## Lattice parameter a, elastic constant C44 and Poisson's ratio of crystals with the rock-salt structure

This entry covers 14 crystals with the rock-salt structure. Their lattice parameter a, elastic constant C44 and Poisson's ratio were calculated with WC, using SIESTA.

```
crystal  a (Å)  C44 (GPa)  Poisson's ratio
BN       3.500        628             0.15
GaN      4.255        223             0.22
VN       4.094        132             0.28
ZnO      4.246         66             0.33
CdO      4.706         51             0.34
LiH      4.004         51             0.07
SnO      5.058         43             0.37
LaS      5.835         24             0.29
NaH      4.811         23             0.17
ZnTe     5.646         23             0.31
PbS      5.936         19             0.27
KH       5.620         10             0.20
CsH      6.267          6             0.19
RbH      5.946          6             0.20
```

Sorting by elastic constant C44 roughly sorts by lattice parameter a in the opposite direction. The match is not exact. Compare GaN with LiH. The elastic constant C44 of GaN is higher, at 223 GPa versus 51 GPa. Its lattice parameter a, at 4.255 Å versus 4.004 Å, is larger all the same. The mean elastic constant C44 is 328 GPa for the 3 crystals that contain nitrogen. It is 29 GPa for the remaining ones.